The minimum direct gap and effective electron mass of crystals of four elements

Below are calculated minimum direct gap and effective electron mass for 9 crystals of four elements. The calculations used PBEsol and ran in VASP. A separate method, LDA, was used earlier to relax the crystal structures. One column needs no calculation. The mean atomic mass comes straight from the formula.

```
crystal,structure,minimum direct gap (eV),electron mass (mₑ),mean atomic mass (u)
Cs2In2Br3F3,R3m,2.8,0.598,79.2
BaSrTi2O6,P4/mmm,2.0,0.539,41.7
BaSrHf2O6,P4/mmm,3.9,0.455,67.8
InPb2SbO6,P4/mmm,1.7,0.327,74.7
Mg2GeSnO6,R3,3.6,0.320,33.6
YSc2In2N5,Imm2,0.9,0.267,47.8
ScInCdO4,R3m,1.3,0.245,48.0
Cd2GeSnO6,R3,1.6,0.193,51.2
Zn3Cd2Se2S3,R3m,0.8,0.121,67.5
```

The minimum direct gap ranges from 0.8 eV for Zn3Cd2Se2S3 up to 3.9 eV for BaSrHf2O6. There is a clear trend. A larger minimum direct gap tends to come with a larger effective electron mass. A few crystals may break it. BaSrHf2O6 and Cs2In2Br3F3 go against the trend. The minimum direct gap is 3.9 eV for BaSrHf2O6 and 2.8 eV for Cs2In2Br3F3. But the effective electron mass is 0.455 mₑ for BaSrHf2O6 and 0.598 mₑ for Cs2In2Br3F3, so it is smaller for BaSrHf2O6. Split the table in two. The 3 crystals that contain cadmium average 1.2 eV in minimum direct gap, the rest 2.5 eV.